# Crystals that contain selenium and their calculated band gaps

Using r2SCAN+SOC in VASP, we obtain the band gaps of 11 crystals that contain selenium. The table below lists the results. For the structures, we rely on a prior relaxation with r2SCAN. The mean atomic mass is given by the formula and is not a calculated result.

\begin{tabular}{lrrr}
\hline
crystal & structure & mean atomic mass (u) & band gap (eV) \\
\hline
CdHgTeSe & Pmm2 & 129.89 & 0.000 \\
GeBi2Te2Se2 & I-4m2 & 129.10 & 0.000 \\
Pb4SeS3 & Pmmm & 125.49 & 0.252 \\
Hg5Se2S3 & R3m & 125.71 & 0.000 \\
GeSb2Te2Se2 & I-4m2 & 104.18 & 0.000 \\
BaCu2Se2 & I4/mmm & 84.47 & 0.629 \\
Be3HgSe2S2 & Pmm2 & 56.21 & 1.836 \\
GaAgSe2 & P-4m2 & 83.88 & 0.259 \\
PbSe & rock salt & 143.09 & 0.258 \\
Bi2Se2ICl & Pmn2\_1 & 123.04 & 0.976 \\
MgSe & P4\_2/mnm & 51.64 & 3.230 \\
\hline
\end{tabular}

With 0.259 eV and 0.258 eV, the band gap of GaAgSe2 and PbSe is almost equal, while the mean atomic mass is 83.88 u for GaAgSe2 and 143.09 u for PbSe. On the whole, the mean atomic mass falls as the band gap rises, with some exceptions. PbSe and GeSb2Te2Se2 go against this tendency: PbSe has the larger band gap (0.258 eV against 0.000 eV), yet its mean atomic mass is higher (143.09 u against 104.18 u). Splitting the table, we find a mean band gap of 0.000 eV for the 3 crystals that contain tellurium and of 0.930 eV for the rest.